Calculated formation energy, volume per atom and elastic constant C11 for crystals of four elements

The following table holds calculated values of the formation energy, volume per atom and elastic constant C11 for 11 crystals of four elements. The calculations were done with PET-OMat-S in UPET 0.3.1. The mean atomic mass is not a result of the calculations but follows directly from the formula.

| crystal | mean atomic mass (u) | formation energy (eV/atom) | volume per atom (Å³) | C11 (GPa) |
|---|---|---|---|---|
| Ta2Nb2WSi5 (R-3m) | 87.2 | 0.006 | 16.9 | 217.78 |
| AlIn6As2P5 (R3m) | 72.9 | -0.257 | 26.5 | 103.41 |
| Zr2NiRuSi2 (R-3m) | 66.4 | -0.349 | 17.6 | 171.83 |
| CoPtRuSi6 (P3m1) | 58.2 | -0.402 | 14.8 | 203.61 |
| Mg2Hg4SeS5 (P3m1) | 90.9 | -0.531 | 26.3 | 71.44 |
| TiWCN (P3) | 64.4 | -0.556 | 10.9 | 408.03 |
| Zn2CdSeS2 (I-4m2) | 64.4 | -0.714 | 23.2 | 99.18 |
| ZrMoCN (P3m1) | 53.3 | -0.746 | 11.2 | 454.00 |
| Al4Ga3As2N5 (R3m) | 38.4 | -0.788 | 14.1 | 189.87 |
| MgBeCd2S4 (P3m1) | 48.3 | -0.841 | 22.4 | 70.26 |
| Hf2SiGeSe2 (P-4m2) | 102.6 | -0.950 | 18.6 | 199.37 |

Where the volume per atom is larger, the elastic constant C11 is mostly lower. An exception is seen with AlIn6As2P5 and MgBeCd2S4: AlIn6As2P5 has the larger volume per atom (26.5 Å³ against 22.4 Å³), yet its elastic constant C11 (103.41 GPa) is higher than that of MgBeCd2S4 (70.26 GPa). The tendency is also broken by Ta2Nb2WSi5 and Al4Ga3As2N5. Although a larger volume per atom is found for Ta2Nb2WSi5 (16.9 Å³, compared with 14.1 Å³ for Al4Ga3As2N5), its elastic constant C11, 217.78 GPa, is higher than the 189.87 GPa of Al4Ga3As2N5. Of all crystals listed, ZrMoCN has the highest elastic constant C11, at 454.00 GPa, and MgBeCd2S4 the lowest, at 70.26 GPa. A mean elastic constant C11 of 350.63 GPa is found for the 3 crystals that contain nitrogen, compared with 142.11 GPa for the rest.